**Single layers compared by ionisation energy and in-plane Young's modulus**

We calculated the ionisation energy and in-plane Young's modulus of 17 single layers with r2SCAN. The calculations used the unnamed code. The table gives the results.

| crystal | ionisation energy (eV) | in-plane Young's modulus (N/m) |
|---|---|---|
| ZrSeS | 6.24 | 73.3 |
| GaTe | 5.49 | 63.5 |
| GaInTe2 | 5.56 | 52.5 |
| GaInSe3 | 6.26 | 78.5 |
| VS2 | 6.28 | 99.9 |
| InBiSe3 | 6.15 | 71.3 |
| CdBr2 | 7.63 | 26.4 |
| WTe2 | 4.85 | 91.3 |
| ZrS3 | 6.33 | 91.9 |
| ZrSe2 | 6.02 | 68.0 |
| PtSe2 | 5.96 | 75.6 |
| CoBr2 | 6.69 | 36.8 |
| SnS2 | 7.14 | 74.4 |
| Bi2S3 | 6.15 | 34.1 |
| NiBr2 | 6.66 | 50.3 |
| GaInS2 | 6.56 | 70.6 |
| InTe | 5.65 | 45.1 |

For ionisation energy, CdBr2 stands at the top with 7.63 eV. WTe2 stands at the bottom with 4.85 eV. No clear trend connects the in-plane Young's modulus with the ionisation energy in this set. For the 4 crystals that contain tellurium, the ionisation energy averages 5.39 eV. The remaining crystals average 6.47 eV. The in-plane Young's modulus of WTe2 (91.3 N/m) is close to that of ZrS3 (91.9 N/m). The ionisation energy, however, is 4.85 eV for WTe2 and 6.33 eV for ZrS3.